# Formation energy and maximum atomic spin moment across crystals that contain selenium

In this section we look at 6 crystals that contain selenium, whose formation energy and maximum atomic spin moment were calculated with PBE in VASP and are given in the table below.

```
crystal	structure	formation energy (eV/atom)	max. spin moment of an atom (μB)
Fe2SeS	P2_1/m	-0.17	2.60
FeAuSeO	P4/nmm	-0.27	3.42
FeCuSeO	P3m1	-0.41	3.54
CdCuSeSO8	Cm	-0.94	0.64
EuGa2Se2S2	Pm	-1.07	6.64
Gd8SeS3O8	P-3m1	-3.13	6.77
```

- In most cases, a crystal with a larger maximum atomic spin moment has a lower formation energy, though this should be read as a tendency rather than a strict rule.
- Looking closely, FeAuSeO and CdCuSeSO8 do not fit the pattern. The maximum atomic spin moment is 3.42 μB for FeAuSeO and 0.64 μB for CdCuSeSO8, while the formation energy is -0.27 eV/atom for FeAuSeO and -0.94 eV/atom for CdCuSeSO8, so the formation energy of FeAuSeO is higher.
- A similar maximum atomic spin moment does not guarantee a similar formation energy. For EuGa2Se2S2 and Gd8SeS3O8 the maximum atomic spin moment is 6.64 μB and 6.77 μB, but the formation energy is -1.07 eV/atom and -3.13 eV/atom.

We should keep in mind that such calculations say nothing about whether every one of these crystals can be made. Some of them are known only on paper.